Table of density, formation energy and minimum direct gap for crystals that contain sulfur

The workflow computed density, formation energy and minimum direct gap for 15 crystals that contain sulfur. It used PBE as the method and VASP as the program. The results are collected in the following table. Mean atomic masses are taken from the chemical formulas. They are not outputs of the calculations.

```
crystal      structure  mean atomic mass (u)  density (g/cm³)  formation energy (eV/atom)  minimum direct gap (eV)
TiZnTl2S4         C2/m                  81.3            6.049                      -0.728                     0.47
ZrHfPb2S6         Pmm2                  87.6            5.526                      -1.021                     1.31
AuSbS2            C2/c                  95.7            5.254                      -0.174                     1.51
Cd6Se5S             Cm                  91.8            5.226                      -0.621                     0.53
Zn8Te3Se4S        P3m1                  78.4            5.133                      -0.587                     0.32
NaBiS2            R-3m                  74.0            5.031                      -0.749                     1.62
Zn6Te3SeS2        P31m                  76.5            5.020                      -0.555                     0.32
Cd7SeS6            R3m                  75.6            4.718                      -0.629                     0.67
Be3HgSeS3         P3m1                  50.3            4.715                      -0.642                     0.18
Mg2Zn3Te4S          Cm                  78.7            4.491                      -0.689                     1.49
AlAgSeS     I2_12_12_1                  61.5            4.372                      -0.687                     1.51
AlGaAg2S4          I-4                  55.1            4.186                      -0.635                     1.40
Mg3HgSe2S2        Pmm2                  61.9            3.986                      -1.029                     1.33
KLiSO4            P6_3                  20.3            2.287                      -1.926                     5.43
Li5PS4Cl2         Amm2                  22.1            1.943                      -1.238                     2.81
```

For TiZnTl2S4, the density is 6.049 g/cm³. No other crystal in the table reaches this value. At the other end, Li5PS4Cl2 has the lowest density, 1.943 g/cm³. Sorting by mean atomic mass gives a rough picture of the density. Crystals with a higher mean atomic mass mostly also have a higher density.

Compare Mg2Zn3Te4S with NaBiS2. The mean atomic mass is 78.7 u for Mg2Zn3Te4S and 74.0 u for NaBiS2, so it is higher for Mg2Zn3Te4S. The density is 4.491 g/cm³ for Mg2Zn3Te4S and 5.031 g/cm³ for NaBiS2, which is lower for Mg2Zn3Te4S. The volume per atom of Mg2Zn3Te4S is 29.1 Å³. For NaBiS2 it is 24.4 Å³. This difference makes Mg2Zn3Te4S the less dense crystal, even though its atoms are heavier. The comparison of Mg3HgSe2S2 with Be3HgSeS3 gives another exception. Mg3HgSe2S2 reaches the higher mean atomic mass of the two, with 61.9 u for Mg3HgSe2S2 and 50.3 u for Be3HgSeS3. For density, the value of Mg3HgSe2S2 is lower, with 3.986 g/cm³ for Mg3HgSe2S2 and 4.715 g/cm³ for Be3HgSeS3. Although the atoms of Mg3HgSe2S2 are heavier than those of Be3HgSeS3, Mg3HgSe2S2 has the lower density. This follows from the larger room its atoms occupy, with a volume per atom of 25.8 Å³ against 17.7 Å³. Whether each crystal can be made is not determined by calculations of this kind. Some are known only on paper.